**Calculated mean nearest-neighbour distance and density of crystals that contain aluminium**

This table covers 9 crystals that contain aluminium. Their mean nearest-neighbour distance and density were calculated with MACE-MPA-0 using MACE. Unlike the other columns, the mean atomic mass requires no calculation beyond the formula.

```
crystal      structure  mean atomic mass (u)  mean nearest-neighbour distance (Å)  density (g/cm³)
AlNO4              I-4                 17.50                                 1.45            2.562
Sc2AlSi2          Immm                 34.61                                 2.57            3.277
GaAl3N4             Pm                 25.84                                 1.91            3.923
EuAl2Si2         P-3m1                 52.42                                 2.63            4.072
AlGaAg2S4        I-42m                 55.09                                 2.37            4.184
Sc4AlN5           C2/m                 27.68                                 2.19            4.207
ScAl2GaO6        P-3m1                 26.46                                 1.92            4.284
Al12NiAgRh2     I4/mmm                 43.51                                 2.69            4.694
MnCrAlSb          P2_1                 63.92                                 2.58            6.757
```

Al12NiAgRh2 shows the largest mean nearest-neighbour distance in the table (2.69 Å), while AlNO4 shows the smallest (1.45 Å). The mean nearest-neighbour distance and the mean atomic mass mostly rise together in this table. Compared with AlGaAg2S4, Al12NiAgRh2 has a larger mean nearest-neighbour distance, 2.69 Å against 2.37 Å. Even so, its mean atomic mass of 43.51 u is lower than that of AlGaAg2S4, 55.09 u.